### Table of mean nearest-neighbour distance and band gap: crystals of space group P2_1/m

Below are the mean nearest-neighbour distance and band gap of 8 crystals of space group P2_1/m, as calculated using vdW-DF-cx in SIESTA. The mean atomic mass is not a calculated result: it follows directly from the chemical formula.

| crystal | mean nearest-neighbour distance (Å) | band gap (eV) | mean atomic mass (u) |
|---|---|---|---|
| NiPtGe2 | 2.41 | 0.00 | 99.8 |
| NiPdGe2 | 2.41 | 0.00 | 77.6 |
| ZrHfSe4 | 2.70 | 0.56 | 97.6 |
| ZrHfS4 | 2.56 | 0.85 | 66.3 |
| Na5InSe4 | 2.78 | 1.48 | 54.6 |
| TaVO5 | 1.80 | 1.49 | 44.6 |
| MoO3 | 1.78 | 1.56 | 36.0 |
| ZrHfO4 | 2.07 | 4.12 | 55.6 |

On the whole, crystals with a larger band gap have a lower mean atomic mass. ZrHfO4 and TaVO5 are an exception: the band gap of ZrHfO4 is larger (4.12 eV against 1.49 eV), but its mean atomic mass of 55.6 u is higher than that of TaVO5 (44.6 u).